Computed distance to the site's neighbours, gap between filled and empty levels and change in volume per atom for a set of tantalum-doped crystals

Listed: distance to the site's neighbours, gap between filled and empty levels and change in volume per atom of 8 tantalum-doped crystals. All values were calculated with PBE in VASP 6.6.1.

```
crystal,crystal structure,defect,mean distance to neighbours (Å),gap between filled and empty levels (eV),change in volume (%)
ScNbO4,Pmc2_1,"Ta-doped, cell of 24 atoms",2.0819,3.15,0.027
Ba3SrNb2O9,P-3m1,"Ta-doped, cell of 30 atoms",1.9159,3.06,-0.124
NbTl3Se4,I-43m,"Ta-doped, cell of 32 atoms",2.4177,2.13,0.246
NbO2,I4_1/a,"Ta-doped, cell of 24 atoms",2.0424,0.06,0.056
ZnSnO3,R3c,"Ta-doped, cell of 40 atoms",2.0250,0.00,0.930
HfTiO4,I-4m2,"Ta-doped, cell of 30 atoms",2.0090,0.00,1.539
BaSn2PbO6,I-42m,"Ta-doped, cell of 30 atoms",2.0148,0.00,1.566
Ba2MgWO6,Fm-3m,"Ta-doped, cell of 40 atoms",2.0109,0.00,0.842
```

The change in volume per atom and the gap between filled and empty levels tend to move in opposite directions. Ta-doped ScNbO4 and Ta-doped Ba3SrNb2O9 run against this. Ta-doped ScNbO4 has the larger change in volume per atom (0.027 % against -0.124 %), but its gap between filled and empty levels, 3.15 eV, is larger than the 3.06 eV of Ta-doped Ba3SrNb2O9. A mean gap between filled and empty levels of 2.10 eV is found for the 4 crystals that contain niobium, against 0.00 eV for the rest.